## Density, mean nearest-neighbour distance and band gap for a set of crystals of space group R3m that contain sulfur

For 12 crystals of space group R3m that contain sulfur, the density, mean nearest-neighbour distance and band gap were calculated with PBEsol in VASP, and the results are collected in the table.

```
crystal      density (g/cm³)  mean nearest-neighbour distance (Å)  band gap (eV)
Mg2SeS                   2.7                                 2.48            2.6
Mg4Se3S                  3.0                                 2.52            2.5
Mg5Se4S                  3.1                                 2.53            2.5
Zn3Be2Se2S3              4.2                                 2.26            2.0
Zn3Cd2S5                 4.5                                 2.36            1.4
CdS                      4.8                                 2.53            1.0
VCu3SeS3                 4.5                                 2.24            1.0
ZnCd3TeS3                5.1                                 2.45            0.7
CdSnS2                   4.3                                 2.58            0.7
Cd4Se3S                  5.5                                 2.59            0.5
CdHg3Te3S                7.3                                 2.67            0.0
Cd3Hg2SeS4               6.1                                 2.55            0.0
```

Crystals with a higher density tend to have a smaller band gap. One counterexample is CdS, whose density of 4.8 g/cm³ is higher than that of CdSnS2 (4.3 g/cm³), although its band gap, 1.0 eV, is larger than the 0.7 eV of CdSnS2. The 3 crystals that contain magnesium have a mean density of 2.9 g/cm³, compared with 5.1 g/cm³ for the others. Among these crystals, the density is highest for CdHg3Te3S and lowest for Mg2SeS, at 7.3 g/cm³ and 2.7 g/cm³ respectively.

As is usual for PBEsol, the calculated band gaps are likely somewhat smaller than measured ones. Some of the crystals considered here exist only on paper, and calculations like these do not show whether all of them can be made.